**Crystals of the CsCl type compared by lattice parameter a, elastic constant C12 and elastic constant C11**

Here we collect the lattice parameter a, elastic constant C12 and elastic constant C11 of 9 crystals of the CsCl type. Every value was calculated with AM05, using VASP.

```
crystal  a (Å)  C12 (GPa)  C11 (GPa)
ZrRu      3.23        118      359.7
TiOs      3.06        159      501.4
HfRu      3.20        120      410.8
ScRu      3.17        106      253.3
NaBr      3.70          0       62.6
ZrOs      3.24        146      392.6
AlIr      2.99        208      335.8
TiRu      3.04        124      453.0
WMo       3.14        192      530.5
```

On the whole, crystals with a higher elastic constant C12 have a smaller lattice parameter a, though not every pair follows this. Not every crystal fits, though. ZrOs has a higher elastic constant C12 than ScRu (146 GPa against 106 GPa), yet a larger lattice parameter a (3.24 Å against 3.17 Å). WMo and TiRu also go against the trend: WMo has the higher elastic constant C12 (192 GPa against 124 GPa), yet its lattice parameter a of 3.14 Å is larger than the 3.04 Å of TiRu. Swapping one element for the next heavier one in its group does not change the lattice parameter a consistently, as this series shows: TiRu 3.04 Å, ZrRu 3.23 Å, HfRu 3.20 Å. No crystal here goes above the lattice parameter a of NaBr, which is 3.70 Å, or below that of AlIr, which is 2.99 Å.